# Densities of states near the Fermi level computed for crystals that contain molybdenum

For 15 crystals that contain molybdenum, the densities of states near the Fermi level given below were obtained from PBE calculations performed with SIESTA. Structural relaxation had been carried out beforehand using PBEsol. The mean atomic mass is not a calculated quantity but follows directly from the chemical formula.

```
crystal    structure  DOS within 0.2 eV of the Fermi level (states/eV per atom)  mean atomic mass (u)
NbWMo           Fmm2                                                      0.481                 124.2
TiTaW2Mo4       R-3m                                                      0.612                 122.5
WMo6             R-3                                                      0.609                 108.5
TaW2MoP4          Cm                                                      0.429                  96.1
Hf3MoN4         Cmmm                                                      0.257                  85.9
Hf2MoN3        P-3m1                                                      0.445                  82.5
W3Mo2C5           Cm                                                      0.175                  80.3
Ti2NbMo3        Cmmm                                                      1.067                  79.4
NiMo          P4/mmm                                                      1.052                  77.3
TaNbMoP3          R3                                                      0.420                  77.1
Mo4N3         I4/mmm                                                      0.889                  60.8
NbMoN2         P-6m2                                                      0.436                  54.2
TiMoN         I4_1md                                                      0.817                  52.6
CoNiMoSi6       P3m1                                                      0.321                  42.5
Ti3MoN4         Cmmm                                                      0.420                  36.9
```

Of all entries, Ti2NbMo3 shows the highest density of states near the Fermi level, 1.067 states/eV per atom, and W3Mo2C5 the lowest, 0.175 states/eV per atom. A comparison of the density of states near the Fermi level with the mean atomic mass reveals no clear trend for the crystals listed. Despite a similar density of states near the Fermi level, 0.429 states/eV per atom for TaW2MoP4 and 0.436 states/eV per atom for NbMoN2, the two crystals differ considerably in mean atomic mass: 96.1 u and 54.2 u. Some of the crystals considered here exist only on paper, and calculations of this type cannot show whether all of them can be made.